For 7 sheets that contain nitrogen, ionisation energy, electron affinity and band gap were computed with HSEsol, using VASP 6.6.1, and are collected below. For the structures, a prior PBE relaxation was used.

```
crystal  ionisation energy (eV)  electron affinity (eV)  band gap (eV)
Sn2BrN                      5.8                     4.7            1.1
GeSnBrN                     5.7                     4.4            1.3
Ge2BrN                      5.7                     4.2            1.5
AlN                         6.2                     2.2            4.0
Al3BN4                      6.2                     2.1            4.1
AlBN2                       6.3                     1.7            4.6
AlB3N4                      6.5                     1.3            5.2
```

Sorting by ionisation energy roughly reverses the order by electron affinity, with a higher ionisation energy usually meaning a smaller electron affinity. Compared with Ge2BrN, Sn2BrN has a higher ionisation energy, 5.8 eV against 5.7 eV, and nevertheless a larger electron affinity, 4.7 eV against 4.2 eV. Averaged over the 3 crystals that contain bromine, the ionisation energy is 5.7 eV. The remaining crystals average 6.3 eV.